The table below lists the band gap, formation energy and mean nearest-neighbour distance of 17 crystals that contain magnesium, as calculated with WC in Quantum ESPRESSO 7.5. No calculation is needed for the mean atomic mass, which is determined by the formula of each crystal.

```json
[
  {"crystal": "Mg2ZnO3 (Immm)", "mean atomic mass (u)": 27, "band gap (eV)": 2.8, "formation energy (eV/atom)": -2.310, "mean nearest-neighbour distance (Å)": 2.11},
  {"crystal": "LiMgAuSn (F-43m)", "mean atomic mass (u)": 87, "band gap (eV)": 0.0, "formation energy (eV/atom)": -0.448, "mean nearest-neighbour distance (Å)": 2.87},
  {"crystal": "LiMgPtSn (F-43m)", "mean atomic mass (u)": 86, "band gap (eV)": 0.0, "formation energy (eV/atom)": -0.685, "mean nearest-neighbour distance (Å)": 2.79},
  {"crystal": "SrMg2AsP (P3m1)", "mean atomic mass (u)": 48, "band gap (eV)": 1.3, "formation energy (eV/atom)": -0.985, "mean nearest-neighbour distance (Å)": 2.73},
  {"crystal": "MgSe (rock salt)", "mean atomic mass (u)": 52, "band gap (eV)": 1.8, "formation energy (eV/atom)": -1.279, "mean nearest-neighbour distance (Å)": 2.73},
  {"crystal": "CaMg2AsP (P3m1)", "mean atomic mass (u)": 39, "band gap (eV)": 1.2, "formation energy (eV/atom)": -0.973, "mean nearest-neighbour distance (Å)": 2.68},
  {"crystal": "MgHg3Te4 (P-43m)", "mean atomic mass (u)": 142, "band gap (eV)": 0.0, "formation energy (eV/atom)": -0.280, "mean nearest-neighbour distance (Å)": 2.81},
  {"crystal": "MgZnSeS (P3m1)", "mean atomic mass (u)": 50, "band gap (eV)": 1.6, "formation energy (eV/atom)": -0.974, "mean nearest-neighbour distance (Å)": 2.42},
  {"crystal": "CaMg2Bi2 (P-3m1)", "mean atomic mass (u)": 101, "band gap (eV)": 0.5, "formation energy (eV/atom)": -0.585, "mean nearest-neighbour distance (Å)": 2.99},
  {"crystal": "MgPbSeS (P3m1)", "mean atomic mass (u)": 86, "band gap (eV)": 1.0, "formation energy (eV/atom)": -0.765, "mean nearest-neighbour distance (Å)": 2.58},
  {"crystal": "MgZnSe2 (P4/mmm)", "mean atomic mass (u)": 62, "band gap (eV)": 0.0, "formation energy (eV/atom)": -0.825, "mean nearest-neighbour distance (Å)": 2.68},
  {"crystal": "MgSe (NiAs type)", "mean atomic mass (u)": 52, "band gap (eV)": 2.3, "formation energy (eV/atom)": -1.269, "mean nearest-neighbour distance (Å)": 2.73},
  {"crystal": "MgScAg2 (Heusler)", "mean atomic mass (u)": 71, "band gap (eV)": 0.0, "formation energy (eV/atom)": -0.320, "mean nearest-neighbour distance (Å)": 2.89},
  {"crystal": "LiMgAgSn (F-43m)", "mean atomic mass (u)": 64, "band gap (eV)": 0.0, "formation energy (eV/atom)": -0.301, "mean nearest-neighbour distance (Å)": 2.89},
  {"crystal": "Mg2CdSb2 (P-3m1)", "mean atomic mass (u)": 81, "band gap (eV)": 0.0, "formation energy (eV/atom)": -0.198, "mean nearest-neighbour distance (Å)": 2.89},
  {"crystal": "Na2Mg3Te4 (P-43m)", "mean atomic mass (u)": 70, "band gap (eV)": 2.0, "formation energy (eV/atom)": -0.792, "mean nearest-neighbour distance (Å)": 2.88},
  {"crystal": "BaMg2AsP (P3m1)", "mean atomic mass (u)": 58, "band gap (eV)": 1.0, "formation energy (eV/atom)": -0.965, "mean nearest-neighbour distance (Å)": 2.77}
]
```

On the whole, a higher formation energy is accompanied by a larger mean nearest-neighbour distance, though some exceptions occur. An exception to this is found in MgHg3Te4 and CaMg2Bi2. The formation energy of MgHg3Te4 is higher (−0.280 eV/atom against −0.585 eV/atom), yet its mean nearest-neighbour distance is smaller, at 2.81 Å compared with 2.99 Å. The mean nearest-neighbour distance ranges from 2.11 Å for Mg2ZnO3 to 2.99 Å for CaMg2Bi2.